## Lattice parameter a and density of crystals with the cubic Laves structure: calculated values

The table lists the lattice parameter a and density of 9 crystals with the cubic Laves structure, calculated with PBE in VASP 6.6.1. The column for mean atomic mass follows directly from each formula and involves no calculation of the crystal.

| crystal | mean atomic mass (u) | a (Å) | density (g/cm³) |
|---|---|---|---|
| ZrIr2 | 159 | 7.42 | 15.43 |
| LiRe2 | 126 | 7.33 | 12.82 |
| Ta2Cr | 138 | 7.65 | 12.28 |
| Hf2Si | 128 | 7.91 | 10.22 |
| LiHg2 | 136 | 8.41 | 9.04 |
| Sb2Se | 107 | 8.67 | 6.58 |
| Dy2H | 109 | 9.11 | 5.72 |
| K2Ta | 86 | 9.11 | 4.55 |
| K2F | 32 | 10.07 | 1.26 |

The lattice parameter a is largest for K2F, at 10.07 Å, and smallest for LiRe2, at 7.33 Å. Sorting by lattice parameter a shows a tendency: a larger lattice parameter a is usually paired with a lower density. One exception is ZrIr2 against LiRe2: ZrIr2 has the larger lattice parameter a (7.42 Å against 7.33 Å), yet its density is higher (15.43 g/cm³ against 12.82 g/cm³).

PBE usually gives volumes slightly larger than measured, and so densities slightly too low.